Crystals of four elements: calculated density of states near the Fermi level, degree of spin polarisation near the Fermi level and net spin moment per atom

For 11 crystals of four elements, the density of states near the Fermi level, degree of spin polarisation near the Fermi level and net spin moment per atom were calculated with r2SCAN+rVV10, using VASP, and are summarised in the table. All calculations were performed on structures relaxed with PBEsol. Mean atomic masses are given for reference and were obtained from the formulae, not from the calculations.

| crystal | structure | mean atomic mass (u) | DOS within 0.2 eV of the Fermi level (states/eV per atom) | degree of spin polarisation (%) | net moment per atom (μB) |
|---|---|---|---|---|---|
| Ti2CrCN2 | P-3m1 | 31.3 | 0.3 | 12.1 | 0.4 |
| LuTiAl2O6 | P4/mmm | 37.3 | 0.1 | 100.0 | 0.1 |
| SrCoCO2 | P4/mmm | 38.1 | 0.5 | 29.7 | 0.1 |
| La2AlFeO6 | R-3 | 45.7 | 0.8 | 43.8 | 0.2 |
| Al4CoNiPd2 | I4mm | 54.8 | 0.3 | 11.7 | 0.2 |
| TiAlBi2O6 | Amm2 | 58.9 | 0.3 | 50.7 | 0.1 |
| MnFeNi5Pd | P4/mmm | 63.8 | 0.5 | 41.2 | 1.3 |
| Fe2Co2Ni3Pd | Pmm2 | 64.0 | 0.6 | 54.5 | 1.5 |
| Al4CoNiPt2 | I4mm | 77.0 | 0.3 | 5.9 | 0.1 |
| La2AlFeSe6 | Fm-3m | 83.4 | 0.5 | 34.7 | 0.4 |
| La2CoCuSb4 | P-4m2 | 110.9 | 0.4 | 20.9 | 0.2 |

For the crystals listed, the degree of spin polarisation near the Fermi level shows no clear dependence on the density of states near the Fermi level. The degree of spin polarisation near the Fermi level is highest for LuTiAl2O6, with 100.0 %, and lowest for Al4CoNiPt2, with 5.9 %.